Each row below is one of 8 point defects in crystals that contain selenium, with its maximum shift of a host atom, outward shift of the neighbours and gap between filled and empty levels as calculated by the unnamed code using rVV10.

```
crystal      crystal structure                                                                                 defect  max. shift of a host atom (Å)  mean outward shift of neighbours (Å)  gap between filled and empty levels (eV)
Bi2SeO5                   Aem2                                              O vacancy (site 1 of 6), cell of 31 atoms                            1.0                                −0.316                                      1.31
GeSb2Te3Se                 R3m  Te vacancy (next to 6 Sb), −1.5% biaxial strain in the (0001) plane, cell of 27 atoms                            0.7                                −0.149                                      0.03
Sb6Te4Se4S                  Cm                                             Se vacancy (3-fold site), cell of 29 atoms                            0.5                                −0.130                                      0.26
W3MoTe4Se4                  Pm                                             Te vacancy (site 1 of 4), cell of 23 atoms                            0.1                                −0.068                                      0.00
TeSe                        P2                            Se-on-Te antisite (next to 1 Se and 1 Te), cell of 24 atoms                            0.1                                −0.091                                      0.00
Mo4Te3Se3S2               P3m1                                             Te vacancy (site 1 of 3), cell of 35 atoms                            0.1                                −0.089                                      0.00
AlGa7Se5S3                P3m1                                       S-on-Se antisite (site 5 of 5), cell of 48 atoms                            0.1                                −0.056                                      0.72
Hf5Se9S                   P3m1                                                     Se-on-S antisite, cell of 60 atoms                            0.0                                 0.037                                      0.43
```

The maximum shift of a host atom mostly runs against the outward shift of the neighbours: when the outward shift of the neighbours is larger, the maximum shift of a host atom is usually smaller. Among the crystals in the table, the O vacancy in Bi2SeO5 has the largest maximum shift of a host atom at 1.0 Å, and the Se-on-S antisite in Hf5Se9S has the smallest at 0.0 Å.